# Calculated net spin moments per atom of crystals that contain potassium

Calculations with PBE in PySCF gave the net spin moments per atom of 6 crystals that contain potassium. The table shows the results. All structures were first relaxed with PBEsol. The calculations here used those structures. The mean atomic mass is set by the formula of each crystal. The calculations do not affect it.

```
crystal            net moment per atom (μB)  mean atomic mass (u)
KEuAu2As2 (P-3m1)                      1.14                 122.5
KEuPt2As2 (P-3m1)                      1.15                 121.8
KEuCu5Pd5 (Cmm2)                       0.58                  86.7
K2ReCl6 (Fm-3m)                        0.33                  53.0
RbKCrF6 (F-43m)                        0.22                  32.3
K2CrF6 (Fm-3m)                         0.22                  27.1
```

We can split the table in two. The 3 crystals that contain europium average 0.96 μB in net spin moment per atom. The others average 0.26 μB. The mean atomic mass and the net spin moment per atom tend to rise together. A higher mean atomic mass usually goes with a larger net spin moment per atom. KEuAu2As2 and KEuPt2As2 break the pattern. The mean atomic mass is 122.5 u for KEuAu2As2 and 121.8 u for KEuPt2As2. The net spin moment per atom is 1.14 μB for KEuAu2As2 and 1.15 μB for KEuPt2As2, so that of KEuAu2As2 is smaller.